Computed band gaps across crystals of space group R-3m that contain silver

Listed are 8 crystals of space group R-3m that contain silver together with their band gaps. The numbers come from calculations with HSE06, run in VASP 6.6.1. Structures were relaxed with r2SCAN first, and the properties were then calculated on those fixed structures with a different method. No calculation is behind the mean atomic mass. It is fixed by the composition given in the formula.

```
crystal     band gap (eV)  mean atomic mass (u)
YAgO2                3.85                  57.2
AlAgO2               2.83                  41.7
AlAgSe2              1.80                  73.2
InAgO2               1.62                  63.7
Cs3K2AgSb2           1.60                 103.5
AgBiTe2              0.38                 143.0
CuAg                 0.00                  85.7
AgAuO2               0.00                  84.2
```

As a rough rule in this set, the higher the mean atomic mass, the smaller the band gap, with some pairs breaking the pattern. Compare Cs3K2AgSb2 with AgAuO2. The mean atomic mass is 103.5 u for Cs3K2AgSb2 and 84.2 u for AgAuO2, so Cs3K2AgSb2 has the higher mean atomic mass. Even so, its band gap is larger: 1.60 eV against 0.00 eV.